## Computed distance to the site's neighbours and change in volume per atom of thallium-doped crystals

Each of the 6 thallium-doped crystals in the table has been treated with r2SCAN+rVV10 in the unnamed code, and the distance to the site's neighbours and change in volume per atom given there are the results of these calculations.

| crystal | crystal structure | defect | mean distance to neighbours (Å) | change in volume (%) |
|---|---|---|---|---|
| GeSb2Te4 | R3m | Tl-doped, cell of 28 atoms | 3.02 | 1.003 |
| SnO | P4/nmm | Tl-doped, cell of 32 atoms | 2.55 | −0.328 |
| SiSn6O8 | F-43m | Tl-doped, cell of 30 atoms | 2.36 | −1.291 |
| In3AgP2Se2 | P-4m2 | Tl-doped, cell of 32 atoms | 2.60 | 0.389 |
| AlAgO2 | P6_3/mmc | Tl-doped, cell of 32 atoms | 2.16 | 5.582 |
| WSi2 | P6_222 | Tl-doped, cell of 27 atoms | 2.72 | 3.206 |

No crystal in the table exceeds Tl-doped AlAgO2 in change in volume per atom (5.582 %), and none falls below Tl-doped SiSn6O8 (−1.291 %). The change in volume per atom gives little indication of the distance to the site's neighbours here.